The values of band gaps shown here for 14 crystals that contain strontium were obtained from calculations with PBE, run in CP2K. Before these calculations, all structures were relaxed with r2SCAN. The mean atomic mass depends only on the formula of a crystal and is therefore not part of the calculated results. It should be kept in mind that these calculations say nothing about whether each crystal can actually be made. Some of them are known only on paper.

\begin{tabular}{lrrr}
\hline
crystal & structure & band gap (eV) & mean atomic mass (u) \\
\hline
KSrCO3F & P-6m2 & 4.2 & 29.4 \\
NaSrSn2O6 & Cmmm & 0.0 & 44.4 \\
SrNb3O6 & R3m & 0.0 & 46.2 \\
Ba3SrCa2Mo2O12 & P-4m2 & 2.1 & 48.2 \\
Sr2NbSnO6 & P4/mmm & 0.0 & 48.3 \\
SrCaZrHfO6 & F-43m & 3.6 & 49.3 \\
BaSrZr2O6 & P4/mmm & 3.3 & 50.3 \\
Sr2PdO3 & Immm & 0.2 & 54.9 \\
SrZn2P2 & P-3m1 & 0.8 & 56.1 \\
NaSrTa2O6 & Cmmm & 0.0 & 56.9 \\
Ba3SrZr2O8 & Amm2 & 3.2 & 57.9 \\
CsRbSr2Cl6 & Amm2 & 5.3 & 60.6 \\
Sr2CdPt2 & Immm & 0.0 & 135.6 \\
SrCa3Pb12 & Im-3m & 0.0 & 168.4 \\
\hline
\end{tabular}

Among the 3 crystals that contain zirconium, the band gap averages 3.4 eV. For the remaining crystals, the average is 1.1 eV. Sorting the crystals by band gap does not bring any clear order into their mean atomic masses.